**Table of electron affinity, ionisation energy and minimum direct gap for films that contain silicon**

Calculated electron affinity, ionisation energy and minimum direct gap are given here for 11 films that contain silicon. The method is HSE06@PBE, and the program is GPAW. Relaxation of the structures was done separately, with r2SCAN.

```
crystal         crystal structure              film  electron affinity (eV)  ionisation energy (eV)  minimum direct gap (eV)
K2SiF6(110)                 Fm-3m             8.6 Å                    1.21                   10.09                     8.88
Rb2SiF6(110)                Fm-3m             6.1 Å                    1.16                    9.81                     8.64
SiO2(100)                  rutile            12.6 Å                    3.18                    9.92                     6.74
Y2Si2O7(010)               P2_1/c             5.4 Å                    2.02                    7.42                     5.43
ZrSiGe2O8(100)               Cmmm             9.3 Å                    5.39                    8.13                     2.73
SiC(110)              zinc blende  15.4 Å, H-capped                    3.03                    5.64                     2.64
ZnSiP2(110)                 I-42d             7.6 Å                    4.37                    6.04                     1.82
Si3Sn(001)                   Cmcm   8.0 Å, H-capped                    3.23                    5.01                     1.78
Si3Ge(010)                 Pmc2_1   6.7 Å, H-capped                    3.22                    4.96                     1.74
SiGe2(001)                   C2/c   9.7 Å, H-capped                    3.29                    4.87                     1.59
SiGe3(100)                   C2/m  19.5 Å, H-capped                    3.42                    4.67                     1.25
```

The electron affinity ranges from 1.16 eV for Rb2SiF6(110) to 5.39 eV for ZrSiGe2O8(100). The electron affinity and the minimum direct gap tend to move in opposite directions in this table.

One exception is ZrSiGe2O8(100). Its electron affinity of 5.39 eV exceeds the 3.22 eV of Si3Ge(010). Its minimum direct gap, 2.73 eV, is nevertheless larger than the 1.74 eV of Si3Ge(010). Averaged over the 4 crystals that contain germanium, the electron affinity is 3.83 eV. Averaged over the others, it is 2.60 eV. The electron affinity hardly separates SiO2(100) (3.18 eV) from Si3Sn(001) (3.23 eV). The minimum direct gap does, at 6.74 eV against 1.78 eV.